Calculated change in volume per atom, distance to the site's neighbours and maximum gap near the Fermi level of 17 point defects in crystals that contain carbon are given below. Method: r2SCAN. Program: unnamed code.

```json
[
  {"crystal": "RbCOF3", "crystal structure": "P2_1/c", "defect": "K-doped, cell of 48 atoms", "change in volume (%)": -1.4, "mean distance to neighbours (Å)": 3.113, "max. gap near the Fermi level (eV)": 7.187},
  {"crystal": "Si10GeC", "crystal structure": "Cm", "defect": "P-doped, cell of 36 atoms", "change in volume (%)": -0.6, "mean distance to neighbours (Å)": 2.363, "max. gap near the Fermi level (eV)": 0.280},
  {"crystal": "SiC", "crystal structure": "zinc blende", "defect": "Cl-doped, cell of 54 atoms", "change in volume (%)": 2.0, "mean distance to neighbours (Å)": 2.344, "max. gap near the Fermi level (eV)": 1.382},
  {"crystal": "ZnCN2", "crystal structure": "I-42d", "defect": "Hg-doped, cell of 48 atoms", "change in volume (%)": 2.1, "mean distance to neighbours (Å)": 2.269, "max. gap near the Fermi level (eV)": 3.040},
  {"crystal": "CdCN2", "crystal structure": "R-3m", "defect": "25% Ga", "change in volume (%)": -4.0, "mean distance to neighbours (Å)": 2.253, "max. gap near the Fermi level (eV)": 1.108},
  {"crystal": "CuCSN", "crystal structure": "R3m", "defect": "12.5% Cd", "change in volume (%)": 4.9, "mean distance to neighbours (Å)": 2.226, "max. gap near the Fermi level (eV)": 1.486},
  {"crystal": "Al6C3N2", "crystal structure": "R-3m", "defect": "Zn-doped, cell of 44 atoms", "change in volume (%)": 0.5, "mean distance to neighbours (Å)": 2.093, "max. gap near the Fermi level (eV)": 0.507},
  {"crystal": "Al4C3", "crystal structure": "R-3m", "defect": "Tl-doped, cell of 49 atoms", "change in volume (%)": 1.9, "mean distance to neighbours (Å)": 2.088, "max. gap near the Fermi level (eV)": 1.845},
  {"crystal": "Sc4C3", "crystal structure": "I-43d", "defect": "Ti-doped, cell of 56 atoms", "change in volume (%)": -0.7, "mean distance to neighbours (Å)": 2.066, "max. gap near the Fermi level (eV)": 0.573},
  {"crystal": "HfSi4C5", "crystal structure": "I-4", "defect": "B-doped, cell of 40 atoms", "change in volume (%)": 1.1, "mean distance to neighbours (Å)": 2.019, "max. gap near the Fermi level (eV)": 1.605},
  {"crystal": "Si7SnC8", "crystal structure": "R3m", "defect": "3.12% B", "change in volume (%)": 0.7, "mean distance to neighbours (Å)": 1.949, "max. gap near the Fermi level (eV)": 0.784},
  {"crystal": "Si2CN4", "crystal structure": "Aea2", "defect": "Sn-doped, cell of 28 atoms", "change in volume (%)": -2.6, "mean distance to neighbours (Å)": 1.876, "max. gap near the Fermi level (eV)": 2.271},
  {"crystal": "Si3C5", "crystal structure": "P-43m", "defect": "Al-doped, cell of 64 atoms", "change in volume (%)": 2.5, "mean distance to neighbours (Å)": 1.865, "max. gap near the Fermi level (eV)": 0.212},
  {"crystal": "Al2TeC", "crystal structure": "R3m", "defect": "Si-doped, cell of 64 atoms", "change in volume (%)": -0.6, "mean distance to neighbours (Å)": 1.814, "max. gap near the Fermi level (eV)": 0.357},
  {"crystal": "K2PtC2", "crystal structure": "P-3m1", "defect": "P-doped, cell of 30 atoms", "change in volume (%)": 3.9, "mean distance to neighbours (Å)": 1.591, "max. gap near the Fermi level (eV)": 0.775},
  {"crystal": "AgBC4N4", "crystal structure": "P-43m", "defect": "P-doped, cell of 40 atoms", "change in volume (%)": 0.7, "mean distance to neighbours (Å)": 1.538, "max. gap near the Fermi level (eV)": 3.823},
  {"crystal": "CaZnC2O6", "crystal structure": "R-3", "defect": "B-doped, cell of 40 atoms", "change in volume (%)": 0.4, "mean distance to neighbours (Å)": 1.361, "max. gap near the Fermi level (eV)": 4.585}
]
```

Of the crystals listed, K-doped RbCOF3 has the largest maximum gap near the Fermi level and Al-doped Si3C5 the smallest. No clear connection between maximum gap near the Fermi level and change in volume per atom is apparent here.